The following table holds calculated values. It gives the change in volume per atom, density of states near the Fermi level and distance to the site's neighbours for 6 point defects in crystals that contain oxygen. The calculations used HSE06 in the unnamed code.

```
crystal  crystal structure                      defect  change in volume (%)  DOS within 0.4 eV of the Fermi level (states/eV per atom)  mean distance to neighbours (Å)
NbO                  Pm-3m   C-doped, cell of 24 atoms                   0.7                                                        0.2                             2.07
IrO2                rutile                     6.25% C                   0.9                                                        0.3                             1.91
RuO2              P4_2/mnm  Zr-doped, cell of 24 atoms                   3.4                                                        0.2                             2.06
SrCuO2              P4/mmm                    8.33% Al                   0.2                                                        0.1                             1.83
Nb4O5             P4_2/nmc  Se-doped, cell of 36 atoms                   3.5                                                        0.2                             2.43
MgCu2O3               Pmmn   N-doped, cell of 48 atoms                   0.3                                                        0.2                             1.98
```

The change in volume per atom ranges from 0.2 % for SrCuO2 with 8.33% Al to 3.5 % for Se-doped Nb4O5. The table shows a tendency. The distance to the site's neighbours mostly grows with the change in volume per atom. Compare IrO2 with 6.25% C with C-doped NbO. The change in volume per atom is larger for IrO2 with 6.25% C (0.9 % against 0.7 %). The distance to the site's neighbours is smaller for IrO2 with 6.25% C (1.91 Å against 2.07 Å). This runs against the tendency.